I calculated the bulk modulus, mean nearest-neighbour distance and shear modulus of 14 crystals of two elements with PET-OMAD-S, using UPET, and put the results in the table below. The mean atomic mass column comes straight from the chemical formula, not from the calculations.

| crystal | structure | mean atomic mass (u) | bulk modulus (GPa) | mean nearest-neighbour distance (Å) | shear modulus (GPa) |
|---|---|---|---|---|---|
| W6Mo | C2/m | 171.28 | 290.3 | 2.727 | 115 |
| ZrHf5 | P-6m2 | 163.95 | 101.5 | 2.914 | 45 |
| NaHg2 | P6/mmm | 141.39 | 32.0 | 2.997 | 12 |
| CuIr | P4/nmm | 127.88 | 239.5 | 2.582 | 128 |
| LuGa3 | Cu3Au type | 96.03 | 71.1 | 2.932 | 34 |
| NbMo | Imm2 | 94.43 | 200.7 | 2.729 | 62 |
| NaI | rock salt | 74.95 | 15.4 | 3.205 | 9 |
| RbF | rock salt | 52.23 | 28.6 | 2.806 | 15 |
| AlNi | Pmmn | 42.84 | 153.1 | 2.460 | 62 |
| NiP2 | Pa-3 | 40.21 | 165.3 | 2.211 | 84 |
| Ti2C | Fd-3m | 35.91 | 137.6 | 2.088 | 85 |
| MgCl2 | Pnnm | 31.74 | 32.5 | 2.476 | 20 |
| Si3N4 | I-43d | 20.04 | 250.5 | 1.748 | 141 |
| BeO | wurtzite | 12.51 | 209.4 | 1.645 | 143 |

Of all the entries, W6Mo comes out with the highest bulk modulus (290.3 GPa), while the lowest bulk modulus belongs to NaI (15.4 GPa). Crystals with a higher bulk modulus mostly have a higher shear modulus as well, though not in every case. It doesn't hold for every pair. For W6Mo I get a bulk modulus of 290.3 GPa and a shear modulus of 115 GPa, for BeO a bulk modulus of 209.4 GPa and a shear modulus of 143 GPa, so W6Mo has the higher bulk modulus but its shear modulus is lower.